# Density of states near the Fermi level and Fermi velocity of crystals that contain platinum

Here we look at 15 crystals that contain platinum. Their density of states near the Fermi level and Fermi velocity were calculated with rSCAN, using VASP, and are given in the table. All crystal structures come from an earlier relaxation with PBEsol.

```
crystal      structure  DOS within 0.2 eV of the Fermi level (states/eV per atom)  mean Fermi velocity (×10⁵ m/s)
MnFeNiPt          P4mm                                                      0.762                            3.03
Ni2PdPt           Pmmm                                                      1.137                            3.07
CdPd2Pt           C2/m                                                      0.785                            3.53
TiPt              Pmma                                                      0.853                            3.74
CoNiPt2            R3m                                                      0.962                            4.07
FeNiPt2         P4/mmm                                                      0.583                            4.39
AlCoPt2            R3m                                                      0.531                            4.86
NiPtSi           I-4m2                                                      0.493                            5.82
CoPtSi    half-Heusler                                                      0.435                            6.64
PtSiGe           I-4m2                                                      0.453                            7.21
CdPt           WC type                                                      0.498                            7.37
LuPtSn2         P4/mmm                                                      0.421                            7.48
Al2Pt     antifluorite                                                      0.374                           10.37
PtIrSi    half-Heusler                                                      0.277                           11.06
In2Pt     antifluorite                                                      0.356                           12.04
```

When we compare the density of states near the Fermi level with the Fermi velocity, we see that a higher density of states near the Fermi level usually comes with a lower Fermi velocity. One case that goes against this is CoNiPt2 compared with MnFeNiPt. With a density of states near the Fermi level of 0.962 states/eV per atom against 0.762 states/eV per atom, CoNiPt2 has the higher density of states near the Fermi level, but its Fermi velocity of 4.07 ×10⁵ m/s is higher than the 3.03 ×10⁵ m/s of MnFeNiPt. Likewise, for CdPt and CoPtSi the density of states near the Fermi level is higher for CdPt (0.498 states/eV per atom against 0.435 states/eV per atom), but the Fermi velocity does not go along with it: 7.37 ×10⁵ m/s for CdPt is higher than 6.64 ×10⁵ m/s for CoPtSi. For the 5 crystals in the table that contain nickel, the mean density of states near the Fermi level comes to 0.787 states/eV per atom. For all the others it is 0.498 states/eV per atom.